The 10 crystals that contain rubidium in the table below were calculated with r2SCAN in GPAW 26.7.0, and for each we give the effective electron mass and volume per atom.

```
crystal        structure  electron mass (mₑ)  volume per atom (Å³)
Rb2SiF6            Fm-3m                0.53                  16.6
Rb3NaH4               C2                0.53                  23.3
Rb3NaH4             Pmmm                0.50                  23.7
Rb2InAgF6          Fm-3m                0.47                  17.5
RbKCd2F6           Fm-3m                0.46                  17.1
RbCaScN2           P-4m2                0.44                  23.7
Rb2AgBiCl6         Fm-3m                0.38                  30.9
RbI            rock salt                0.35                  50.7
CsRbSe            P4/nmm                0.34                  46.7
Rb2Te       antifluorite                0.32                  52.1
```

As a rule, though not a strict one, the volume per atom decreases as the effective electron mass increases. Compare Rb3NaH4 (C2) and RbKCd2F6. Rb3NaH4 (C2) has the larger effective electron mass, 0.53 mₑ against 0.46 mₑ, yet the volume per atom of Rb3NaH4 (C2), at 23.3 Å³, is larger than the 17.1 Å³ of RbKCd2F6. Rb2Te has the largest volume per atom in the table, at 52.1 Å³, and Rb2SiF6 has the smallest volume per atom, at 16.6 Å³.